Worked example: band gap and maximum atomic spin moment of crystals of four elements

The table holds calculated band gap and maximum atomic spin moment for 7 crystals of four elements. The method was vdW-DF-C09, and the program was SIESTA. The atomic positions and cells had already been relaxed with rev-vdW-DF2.

```
crystal     structure  band gap (eV)  max. spin moment of an atom (μB)
Re3WTe5Se3       P3m1           0.00                              0.12
Zr2HfVS8         P3m1           0.00                              1.25
VSiSnC            R3m           0.00                              1.40
AlFeAs2O6        Pmm2           0.00                              3.83
AlFeBi2O6        Pmm2           0.58                              3.91
MnNiP2S6           C2           0.24                              4.22
HfMnBr2O2        Pmm2           1.68                              4.48
```

Sort the crystals by band gap. The maximum atomic spin moment then mostly grows as well. So a larger band gap tends to mean a larger maximum atomic spin moment. Compare AlFeBi2O6 and MnNiP2S6. The band gap is larger for AlFeBi2O6, 0.58 eV against 0.24 eV. Still, the maximum atomic spin moment of AlFeBi2O6 is smaller, 3.91 μB against 4.22 μB. Of all the crystals, HfMnBr2O2 has the largest maximum atomic spin moment. It is 4.48 μB. At the other end stands Re3WTe5Se3, with 0.12 μB. Now group the crystals. Those that contain oxygen number 3. Their maximum atomic spin moment averages 4.07 μB, against 1.75 μB for the others.